# Crystals of space group R3m: band gap and effective electron mass

Calculated band gap and effective electron mass (method r2SCAN, code VASP) are tabulated for 7 crystals of space group R3m. Structure relaxation was done separately, with PBEsol, before these calculations.

| crystal | band gap (eV) | electron mass (mₑ) |
|---|---|---|
| TlBiTeSe | 0.430 | 0.1 |
| Na2Li2SO | 2.980 | 0.4 |
| Zn3Be2SeS4 | 3.384 | 0.4 |
| Al2GaIn2N5 | 1.136 | 0.2 |
| GaIn3P4 | 0.936 | 0.1 |
| ScAl2InN4 | 2.008 | 0.6 |
| AlCuAsCl | 1.547 | 0.2 |

A larger effective electron mass mostly goes with a larger band gap. ScAl2InN4 and Zn3Be2SeS4 do not follow this: ScAl2InN4 has the larger effective electron mass (0.6 mₑ against 0.4 mₑ), but its band gap is smaller (2.008 eV against 3.384 eV). Of all entries, the band gap is largest for Zn3Be2SeS4, at 3.384 eV, and smallest for TlBiTeSe, at 0.430 eV.